### Computed volume per atom, formation energy and net spin moment per atom of crystals of three elements

We calculated volume per atom, formation energy and net spin moment per atom for 10 crystals of three elements. The runs used PBE+U in VASP 6.6.1. Results are in the table. The calculations do not give the mean atomic mass. The formula fixes it.

```
crystal,mean atomic mass (u),volume per atom (Å³),formation energy (eV/atom),net moment per atom (μB)
Lu3CoO6 (Cmc2_1),68,12.53,-3.38,0.4
CdFe2F8 (I422),34,13.25,-2.42,0.0
Fe2Sb3O7 (Cmc2_1),49,14.21,-1.53,0.0
EuCo4Sn6 (I-42m),100,19.66,-0.22,0.0
Tl2FeO2 (Ibam),99,21.94,-0.98,0.0
Gd3CuSi2 (Pnma),99,23.03,-0.63,3.8
Gd3In4Si (I4/mcm),120,25.61,-0.47,0.0
Gd8Al3Co (P6_3mc),116,26.78,-0.21,4.8
Gd3ZrBi5 (P6_3/mcm),179,29.00,-0.67,0.8
LiGd5Te8 (I-4),130,29.68,-1.57,0.0
```

The trend is positive. Crystals whose mean atomic mass is higher usually show a larger volume per atom. EuCo4Sn6 and Gd3CuSi2 do not fit. With 100 u against 99 u, EuCo4Sn6 has the higher mean atomic mass. Its volume per atom, 19.66 Å³, is nonetheless smaller than that of Gd3CuSi2, 23.03 Å³.

The volume per atom of LiGd5Te8 is the largest in the set (29.68 Å³). The volume per atom of Lu3CoO6 is the smallest (12.53 Å³). The 5 crystals that contain gadolinium have a mean volume per atom of 26.82 Å³. The others average 16.32 Å³.